Calculated maximum zone-centre phonon frequencies without LO shift of crystals that contain titanium

For 7 crystals that contain titanium, the table reports the maximum zone-centre phonon frequencies without LO shift as calculated with BLYP in SIESTA. The mean atomic mass listed here derives from the formula and needs no calculation.

```
crystal	structure	mean atomic mass (u)	max. phonon at Γ, no LO shift (cm⁻¹)
TiCo	CsCl type	53.4	209
Ti3Cu	Cu3Au type	51.8	233
MgTi3	Cu3Au type	42.0	288
HfTi3	P4/mmm	80.5	201
Ti3Au	Cu3Au type	85.1	221
TiGeO4	F-43m	30.7	970
TiRu	CsCl type	74.5	186
```

The maximum zone-centre phonon frequency without LO shift ranges from 186 cm⁻¹ for TiRu to 970 cm⁻¹ for TiGeO4. As a rule, the mean atomic mass is lower where the maximum zone-centre phonon frequency without LO shift is higher, with some exceptions. One exception involves Ti3Au and TiRu. The maximum zone-centre phonon frequency without LO shift of Ti3Au (221 cm⁻¹) exceeds that of TiRu (186 cm⁻¹), while its mean atomic mass (85.1 u) is higher than that of TiRu (74.5 u).